### Calculated work function, surface energy and density of states near the Fermi level of films with (10-10) faces

For 6 films with (10-10) faces, the work function, surface energy and density of states near the Fermi level come from calculations with PBEsol in VASP 6.6.1. The table collects them.

```
crystal             crystal structure    film  work function (eV)  surface energy (J/m²)  DOS within 0.2 eV of the Fermi level (states/eV per atom)
CrSb(10-10)                 NiAs type   3.4 Å               4.789                    1.2                                                       0.87
Mn2NiO3(10-10)                  P-3m1   5.3 Å               4.640                    0.9                                                       0.53
HfTi2N3(10-10)                  P-3m1   5.3 Å               4.134                    3.0                                                       0.53
CoCu2Au3Sn6(10-10)              P-3m1   7.2 Å               4.290                    0.9                                                       0.57
Ta2V3Si(10-10)               P6_3/mmc   4.2 Å               4.440                    3.2                                                       1.47
Pb(10-10)                         hcp  14.9 Å               3.806                    0.4                                                       0.48
```

In general, a higher density of states near the Fermi level goes with a higher surface energy. Compare CoCu2Au3Sn6(10-10) with HfTi2N3(10-10). The density of states near the Fermi level is 0.57 states/eV per atom for CoCu2Au3Sn6(10-10) and 0.53 states/eV per atom for HfTi2N3(10-10). The surface energy is 0.9 J/m² for CoCu2Au3Sn6(10-10) and 3.0 J/m² for HfTi2N3(10-10), so it is lower for the crystal with the higher density of states near the Fermi level. The highest surface energy belongs to Ta2V3Si(10-10), at 3.2 J/m². The lowest belongs to Pb(10-10), at 0.4 J/m².